### Crystals of four elements: formation energies

For 10 crystals of four elements, the formation energies were computed at the r2SCAN level with GPAW. The results are collected in the table. No calculation is required for the mean atomic mass, which is determined by the formula.

| crystal | structure | mean atomic mass (u) | formation energy (eV/atom) |
|---|---|---|---|
| HgSn2Pb2Te5 | P4mm | 149 | -0.15 |
| Mg3Be3Cd2S8 | Cmm2 | 36 | -1.22 |
| ZrHf2TiO2 | C2/m | 88 | -1.87 |
| AlGa2In5Te8 | C2 | 110 | -0.33 |
| KZr2AlO6 | Amm2 | 34 | -3.05 |
| HfTaVC2 | R3m | 87 | -0.68 |
| Ta2W4C3N3 | Cm | 98 | -0.57 |
| TaReWP3 | Cm | 107 | -0.54 |
| Al4SbAsP2 | P-42m | 46 | -0.55 |
| ZnCdHgS3 | Cm | 79 | -0.68 |

Crystals with a higher mean atomic mass tend to have a higher formation energy as well. An exception is formed by ZrHf2TiO2 and Al4SbAsP2: the mean atomic mass of ZrHf2TiO2 (88 u) is higher than that of Al4SbAsP2 (46 u), yet its formation energy (-1.87 eV/atom) is lower than that of Al4SbAsP2 (-0.55 eV/atom). The formation energy is -1.87 eV/atom for ZrHf2TiO2 and -0.68 eV/atom for HfTaVC2, a clear difference, even though the mean atomic mass is almost the same (88 u and 87 u).